Crystals that contain selenium compared by effective hole mass, effective electron mass and band gap

Below are effective hole mass, effective electron mass and band gap of 7 crystals that contain selenium, calculated with TM using VASP.

```
crystal   structure  hole mass (mₑ)  electron mass (mₑ)  band gap (eV)
SrMnSeO6       P312           2.780                0.82           1.14
In2Se2S          Cm           0.935                0.13           0.43
LaNbSe4      I4_1/a           0.901                1.55           0.90
Al2Se2S          Cm           0.841                0.38           1.39
Ag2Se         Pn-3m           0.720                0.28           1.55
Au2Se         Pn-3m           0.613                0.34           1.96
Al4SeC2S        I-4           0.461                0.31           1.46
```

Crystals with a larger effective hole mass mostly have a smaller band gap. Compare SrMnSeO6 and In2Se2S: the effective hole mass of SrMnSeO6 is larger (2.780 mₑ against 0.935 mₑ), while its band gap is larger (1.14 eV against 0.43 eV). At 1.96 eV, the band gap of Au2Se is the largest here. The band gap of In2Se2S, 0.43 eV, is the smallest.